Using LAMMPS at the Stillinger-Weber level, the volume per atom and maximum zone-centre phonon frequency without LO shift were worked out for 10 crystals of two elements, as the table shows. No calculation was needed for the mean atomic mass, which followed from each formula.

| crystal | structure | volume per atom (Å³) | mean atomic mass (u) | max. phonon at Γ, no LO shift (cm⁻¹) |
|---|---|---|---|---|
| ZnS | zinc blende | 19.75 | 48.72 | 473.45 |
| ZnTe | zinc blende | 28.39 | 96.49 | 279.55 |
| ZnSe | P6_422 | 21.62 | 72.18 | 281.59 |
| CdTe | P3_121 | 32.06 | 120.00 | 172.55 |
| GaN | zinc blende | 11.48 | 41.87 | 866.56 |
| ZnTe | P6_3mc | 28.39 | 96.49 | 279.61 |
| HgS | P6_3mc | 25.13 | 116.33 | 349.07 |
| ZnS | wurtzite | 19.75 | 48.72 | 473.80 |
| CdTe | P6_3mc | 33.98 | 120.00 | 203.92 |
| HgTe | P6_3mc | 33.70 | 164.09 | 170.83 |

Among these crystals, GaN had the highest maximum zone-centre phonon frequency without LO shift, at 866.56 cm⁻¹, and HgTe the lowest, at 170.83 cm⁻¹. Crystals with a higher maximum zone-centre phonon frequency without LO shift mostly had a smaller volume per atom. Not every pair followed this tendency. HgS had the higher maximum zone-centre phonon frequency without LO shift (349.07 cm⁻¹ against 281.59 cm⁻¹ for ZnSe), yet its volume per atom was larger: 25.13 Å³ against 21.62 Å³. The series ZnTe (P6_3mc) 279.61 cm⁻¹, CdTe (P6_3mc) 203.92 cm⁻¹, HgTe 170.83 cm⁻¹ replaced one element by the next one down its group, and the maximum zone-centre phonon frequency without LO shift dropped with each step. Averaged over the 5 crystals that contain tellurium, the maximum zone-centre phonon frequency without LO shift came to 221.29 cm⁻¹. For the others it was 488.89 cm⁻¹.